## Crystals of two elements: density and phonon-limited resistivity at 300 K

Below are the density and phonon-limited resistivity at 300 K of 10 crystals of two elements. All values come from r2SCAN calculations run in the unnamed plane-wave code.

```
crystal    structure  density (g/cm³)  resistivity from phonons at 300 K (μΩ cm)
Ti6O           P-31m              4.7                                       65.6
Pt4Mo           I4/m             19.2                                       27.5
Ta2C            Pnnm             15.0                                       21.0
Nb3Cu           Cmmm              8.6                                       21.0
V2W      cubic Laves             11.2                                       15.8
TiRh7          Fm-3m             11.5                                        8.3
AlCu         WC type              5.7                                        7.1
LuAl3     Cu3Au type              5.9                                        6.9
AlRu         WC type              7.7                                        3.9
Cu3Ag         I4/mmm              9.6                                        2.1
```

The density is highest for Pt4Mo (19.2 g/cm³) and lowest for Ti6O (4.7 g/cm³). No clear connection between the phonon-limited resistivity at 300 K and the density appears in these data. The mean density is 6.4 g/cm³ for the 3 crystals that contain aluminium and 11.4 g/cm³ for the others.